Computed formation energy and density of states near the Fermi level of crystals of space group P2/m

We run WC calculations in SIESTA 5.4.2 on 15 crystals of space group P2/m and collect their formation energy and density of states near the Fermi level in the table below.

| crystal | formation energy (eV/atom) | DOS within 0.2 eV of the Fermi level (states/eV per atom) |
|---|---|---|
| NiRu2Mo | 0.2149 | 1.19 |
| NiMo | 0.0641 | 0.86 |
| FeNi | -0.0314 | 0.77 |
| Ti4Si3Ge | -0.5795 | 0.54 |
| NbMo3N4 | -0.9704 | 0.48 |
| BaLaSi4 | -0.5503 | 0.48 |
| HfMo3N4 | -1.0629 | 0.43 |
| TiMo3N4 | -1.1267 | 0.41 |
| BaNaSi4 | -0.2265 | 0.35 |
| CaGa2C2 | 0.4834 | 0.32 |
| CaIn2C2 | 0.8412 | 0.28 |
| TiNb2MoN4 | -1.3918 | 0.28 |
| CaAl2C2 | 0.1635 | 0.27 |
| BaSrSi4 | -0.4775 | 0.26 |
| BaCaSi4 | -0.4519 | 0.22 |

Formation energy goes up and down with no clear relation to density of states near the Fermi level in these crystals.